**Computed density, volume per atom and density of states near the Fermi level for crystals that contain gallium**

For 14 crystals that contain gallium, the table gives the density, volume per atom and density of states near the Fermi level as obtained from PBEsol calculations carried out with Quantum ESPRESSO. The column with the mean atomic mass is taken from the formula of each crystal rather than computed.

| crystal | mean atomic mass (u) | density (g/cm³) | volume per atom (Å³) | DOS within 0.2 eV of the Fermi level (states/eV per atom) |
|---|---|---|---|---|
| CaGa5 (P-6m2) | 64.78 | 5.28 | 20.38 | 0.56 |
| Ga3In2Sb5 (R3m) | 104.76 | 5.64 | 30.87 | 0.04 |
| Al2Ga (CdI2 type) | 41.23 | 4.15 | 16.51 | 0.37 |
| GaInTe2 (R-3m) | 109.94 | 6.84 | 26.67 | 0.42 |
| ZrGa2Cu (P4/nmm) | 73.55 | 7.58 | 16.11 | 0.37 |
| Ga3SbN2 (I-4m2) | 59.82 | 6.14 | 16.19 | 0.38 |
| Ta2GaC (P6_3/mmc) | 110.91 | 13.19 | 13.96 | 0.38 |
| LaZnGa (P-6m2) | 91.34 | 6.80 | 22.30 | 0.92 |
| ZnAlGa (P4mm) | 54.03 | 5.32 | 16.85 | 0.34 |
| LaGa (Cmcm) | 104.32 | 6.53 | 26.54 | 0.95 |
| TiGaO3 (cubic perovskite) | 33.12 | 4.90 | 11.22 | 0.30 |
| CaGa2 (R-3m) | 59.84 | 4.21 | 23.59 | 0.47 |
| GaAuO2 (R-3m) | 74.67 | 10.35 | 11.98 | 0.08 |
| Ga2BSb3 (P3m1) | 85.92 | 5.76 | 24.77 | 0.05 |

Of the crystals listed, Ta2GaC has the highest density, 13.19 g/cm³, and Al2Ga the lowest, 4.15 g/cm³. On the whole, the mean atomic mass is higher where the density is higher. The trend does not hold for ZrGa2Cu and Ga3In2Sb5. With 7.58 g/cm³, ZrGa2Cu has the higher density (against 5.64 g/cm³ for Ga3In2Sb5), but its mean atomic mass is lower: 73.55 u against 104.76 u. The lower density of Ga3In2Sb5 compared with ZrGa2Cu may seem surprising, given that its atoms are heavier on average. The explanation lies entirely in the volume per atom, which is 30.87 Å³ for Ga3In2Sb5 and only 16.11 Å³ for ZrGa2Cu. Density is mean atomic mass over this volume, and here the difference in volume wins.